Listed below are the refractive index and volume per atom of 6 crystals of space group P3m1, as calculated with PBEsol in VASP 6.6.1. Unlike the other columns, the mean atomic mass was not calculated but taken from the formula.

```
crystal    mean atomic mass (u)  long-wavelength refractive index  volume per atom (Å³)
Zn4SiGeO8                  35.0                              1.99                 10.94
LuScO3                     53.6                              2.18                 11.55
Al3InN4                    31.5                              2.32                 11.65
YBiO3                      69.2                              2.47                 14.29
Zn3Se2S                    64.4                              2.64                 21.32
B3SbAs2                    50.7                              3.24                 15.07
```

At the top end of the volume per atom range stands Zn3Se2S with 21.32 Å³. The bottom end is Zn4SiGeO8 with 10.94 Å³. Crystals with a higher refractive index mostly have a larger volume per atom as well, though the rule does not hold for every pair. Not every pair follows this. B3SbAs2 has a higher refractive index than Zn3Se2S, 3.24 against 2.64, yet its volume per atom is smaller: 15.07 Å³ against 21.32 Å³. The 3 crystals that contain oxygen have a mean volume per atom of 12.26 Å³. For the others, the mean is 16.01 Å³.